For 13 crystals that contain tin, the minimum direct gap, effective hole mass and effective electron mass were calculated with GLLB-SC using GPAW 26.7.0, and the results are given below. These calculations start from structures relaxed with another method, PBEsol.

| crystal | structure | minimum direct gap (eV) | hole mass (mₑ) | electron mass (mₑ) |
|---|---|---|---|---|
| Hf3SnO8 | I-42m | 6.5 | 1.893 | 0.68 |
| Hf3SnSe8 | P-4 | 2.7 | 1.504 | 0.64 |
| HfSnS4 | I-4 | 3.1 | 1.115 | 0.62 |
| SiSnS4 | I-4 | 3.9 | 0.857 | 0.50 |
| HfPdSn | half-Heusler | 1.4 | 0.492 | 0.43 |
| Si2SnC3 | Cmc2_1 | 4.1 | 0.587 | 0.37 |
| GeSnTeSe | R3m | 0.4 | 0.101 | 0.34 |
| SnSiO4 | Cmmm | 4.5 | 1.619 | 0.33 |
| Si5SnC6 | Pm | 2.1 | 0.585 | 0.31 |
| GeSnO4 | Pmn2_1 | 2.9 | 1.773 | 0.25 |
| MgHgSnSe2S2 | C2 | 2.5 | 0.532 | 0.24 |
| Sn3N4 | I-43d | 1.3 | 0.951 | 0.13 |
| Zn2Sn2AsP3 | C2 | 1.3 | 0.187 | 0.08 |

The effective hole mass ranges from 0.101 mₑ for GeSnTeSe to 1.893 mₑ for Hf3SnO8. In this table, effective hole mass and minimum direct gap tend to rise together. Compare Hf3SnSe8 and Si2SnC3: the effective hole mass is 1.504 mₑ for Hf3SnSe8 and 0.587 mₑ for Si2SnC3, yet the minimum direct gap of Hf3SnSe8, 2.7 eV, is smaller than that of Si2SnC3, 4.1 eV. A mean effective hole mass of 1.762 mₑ holds for the 3 crystals that contain oxygen, and a mean of 0.691 mₑ for all others.